The table below lists the elastic constant C13, Young's modulus, longitudinal speed of sound and bulk modulus of 12 crystals that contain yttrium, all calculated with PBEsol in VASP 6.6.1.

```
crystal    structure  C13 (GPa)  Young's modulus (GPa)  longitudinal speed of sound (km/s)  bulk modulus (GPa)
YAl4N5          I4/m      129.5                  360.4                                9.56               220.8
YTaGe2O8         I-4      134.2                  225.6                                6.77               213.8
LaYAl2O6      P4/mmm      126.2                  348.3                                8.13               211.9
YSc4N5          I4/m       99.2                  364.3                                9.21               202.4
GdY2N3         P-3m1       87.8                  295.6                                6.78               167.6
YInO3            R32      111.0                  158.9                                6.20               156.6
YAsO4         I4_1/a       98.4                  189.8                                6.83               156.3
Y2AlInN4       P-4m2      104.4                  117.7                                5.89               126.2
YScIn2N4        P3m1      106.7                  101.2                                5.47               117.8
Y3Mg2Sn        P-3m1       18.4                   72.6                                4.44                54.0
LiYTe2          R-3m       20.8                   55.3                                3.53                36.4
Cs2YAgCl6     P4/mmm       10.4                   27.1                                3.14                22.0
```

A tendency can be seen for the Young's modulus to be higher in crystals whose longitudinal speed of sound is higher. Against this trend, YAl4N5 has a higher longitudinal speed of sound than YSc4N5 (9.56 km/s and 9.21 km/s), but a Young's modulus that is lower, 360.4 GPa as opposed to 364.3 GPa.

Calculations of this kind do not show whether all of these crystals can be made, and some of them exist only on paper.